## Crystals of space group R-3m, mean nearest-neighbour distance, elastic constant C44 and elastic constant C33

The table gives mean nearest-neighbour distance, elastic constant C44 and elastic constant C33 for 15 crystals of space group R-3m, calculated with PET-OMAD-S in UPET 0.3.1.

| crystal | mean nearest-neighbour distance (Å) | C44 (GPa) | C33 (GPa) |
|---|---|---|---|
| ZrTi6N7 | 2.117 | 195.8 | 427 |
| CdSn3Se4 | 2.919 | 29.3 | 75 |
| YSc3Sb4 | 2.926 | 54.7 | 98 |
| YScAl2N4 | 2.161 | 117.2 | 459 |
| Hf4VC5 | 2.245 | 195.0 | 450 |
| TlBiTe2 | 3.184 | 29.7 | 39 |
| NaScSe2 | 2.765 | 25.6 | 70 |
| In4Se3 | 2.872 | 24.0 | 66 |
| Sc4GaN5 | 2.203 | 98.9 | 401 |
| Sc4In3N7 | 2.258 | 109.2 | 368 |
| TiSnN2 | 2.208 | 41.0 | 308 |
| V2O3 | 1.758 | 16.7 | 40 |
| Al4CuPt | 2.498 | 39.7 | 185 |
| Ti2PN | 2.209 | 123.3 | 298 |
| K4PBr | 3.194 | 6.8 | 14 |

- The highest elastic constant C44 is that of ZrTi6N7, at 195.8 GPa, and the lowest is that of K4PBr, at 6.8 GPa.
- Crystals with a higher elastic constant C33 mostly have a higher elastic constant C44 as well.
- The tendency fails for Sc4GaN5 and Ti2PN: elastic constant C33 401 GPa against 298 GPa, elastic constant C44 98.9 GPa against 123.3 GPa. The crystal with the higher elastic constant C33, Sc4GaN5, has the lower elastic constant C44.
- For YScAl2N4 and Hf4VC5 the elastic constants C33 are nearly equal, 459 GPa and 450 GPa, while the elastic constants C44 differ clearly, 117.2 GPa and 195.0 GPa.
- For the 6 crystals that contain nitrogen, the elastic constant C44 averages 114.2 GPa. The remaining crystals average 46.8 GPa.